Calculated minimum direct gaps of crystals that contain indium

Calculated values of minimum direct gaps for 9 crystals that contain indium are collected in the table. The calculations used G0W0@PBEsol in VASP 6.6.1. All structures come from an earlier relaxation with PBEsol, a different method. The mean atomic mass is not a result of the calculations but follows directly from the formula.

```
crystal    structure  mean atomic mass (u)  minimum direct gap (eV)
AlGa2InP4      P-4m2                  50.6                    1.961
NaInW2O8          P2                  52.8                    4.626
Ga3InP4        P-4m2                  56.0                    1.962
InP         wurtzite                  72.9                    1.208
AlInAsP         P3m1                  61.9                    1.900
In4AsP3         Amm2                  78.4                    0.807
GaInO3           R3m                  46.5                    2.961
InS             Pnnm                  73.4                    2.176
AlInO3           R3m                  38.0                    4.194
```

The minimum direct gap is largest for NaInW2O8 (4.626 eV) and smallest for In4AsP3 (0.807 eV). The mean atomic mass and the minimum direct gap tend to move in opposite directions: a crystal whose mean atomic mass is higher usually has a smaller minimum direct gap. Against the trend, the minimum direct gap of NaInW2O8 (4.626 eV) is larger than that of GaInO3 (2.961 eV), even though the mean atomic mass of NaInW2O8 is higher, 52.8 u against 46.5 u. Taking the 3 crystals that contain oxygen as one group, their mean minimum direct gap is 3.927 eV, against 1.669 eV for the rest.